The calculations cover 10 crystals that contain oxygen. They were run with LDA in SIESTA. The table collects the resulting band gaps. The geometries come from an earlier relaxation with r2SCAN. The mean atomic mass follows from the formula, not from the calculations.

| crystal | structure | band gap (eV) | mean atomic mass (u) |
|---|---|---|---|
| TaNbGa2O8 | Cm | 3.6 | 45.1 |
| SrHfO3 | P4/mbm | 3.5 | 62.8 |
| NaTaO3 | R3c | 2.7 | 50.4 |
| ZrSnPb2O6 | Fm-3m | 2.4 | 72.0 |
| Sr2HfTiO6 | Pmm2 | 2.2 | 49.8 |
| Au2O3 | Fdd2 | 0.7 | 88.4 |
| Zn2CuO3 | P3m1 | 0.0 | 40.4 |
| Zn3SiO | Imma | 0.0 | 48.0 |
| KBaHf2O6 | Fm-3m | 0.0 | 62.9 |
| NiRh2O4 | spinel | 0.0 | 46.9 |

The mean atomic mass does not follow the band gap in any clear way. Neither rises nor falls with the other.